Below, the electronic permittivity and c-axis thermal expansion coefficient at 300 K are listed for 10 crystals of space group R-3m. These values were obtained from calculations with PBEsol in VASP.

```
crystal   electronic relative permittivity  c-axis thermal expansion coefficient at 300 K (×10⁻⁶/K)
Ca2PCl                               5.747                                                    30.29
LiRhO2                               7.447                                                    26.44
NaBiS2                               8.643                                                    25.99
YTlSe2                               8.664                                                    25.07
NaInO2                               3.916                                                    21.31
LiGaO2                               3.734                                                    20.84
Ca2NCl                               4.743                                                    18.58
ScGaN2                               8.986                                                    10.64
LiHF2                                1.941                                                    10.34
YScIn2N4                             9.032                                                    10.17
```

When the crystals are compared by electronic permittivity and by c-axis thermal expansion coefficient at 300 K, no clear connection between the two is found. Averaged over the 3 crystals that contain nitrogen, the c-axis thermal expansion coefficient at 300 K comes to 13.13 ×10⁻⁶/K. The other crystals give a mean of 22.90 ×10⁻⁶/K. The c-axis thermal expansion coefficient at 300 K is largest for Ca2PCl (30.29 ×10⁻⁶/K) and smallest for YScIn2N4 (10.17 ×10⁻⁶/K).